## Band gap and lattice parameter a for a set of crystals with the zinc-blende structure

For 12 crystals with the zinc-blende structure, the band gap and lattice parameter a were calculated with revPBE in ABINIT and collected in the table below. Unlike the other columns, the mean atomic mass came directly from the formula of each crystal.

| crystal | band gap (eV) | mean atomic mass (u) | a (Å) |
|---|---|---|---|
| InSb | 0.00 | 118.29 | 6.69 |
| ZnTe | 1.05 | 96.49 | 6.25 |
| InAs | 0.00 | 94.87 | 6.24 |
| SiSn | 0.22 | 73.40 | 6.11 |
| InP | 0.42 | 72.90 | 6.00 |
| ZnSe | 1.16 | 72.18 | 5.79 |
| AlAs | 1.57 | 50.95 | 5.75 |
| NbP | 0.00 | 61.94 | 5.61 |
| GaP | 1.50 | 50.35 | 5.54 |
| InN | 0.00 | 64.41 | 5.08 |
| BP | 1.30 | 20.89 | 4.55 |
| SiC | 1.39 | 20.05 | 4.39 |

The lattice parameter a was largest for InSb and smallest for SiC, with values of 6.69 Å and 4.39 Å. In most pairs of crystals, the one with the larger lattice parameter a also had the higher mean atomic mass. AlAs and InN did not fit this. The lattice parameter a of AlAs was larger (5.75 Å against 5.08 Å), but its mean atomic mass, 50.95 u, was lower than the 64.41 u of InN. For the series InN 5.08 Å, InP 6.00 Å, InAs 6.24 Å, InSb 6.69 Å, where one element was replaced by the next heavier one in its group each time, the lattice parameter a rose throughout.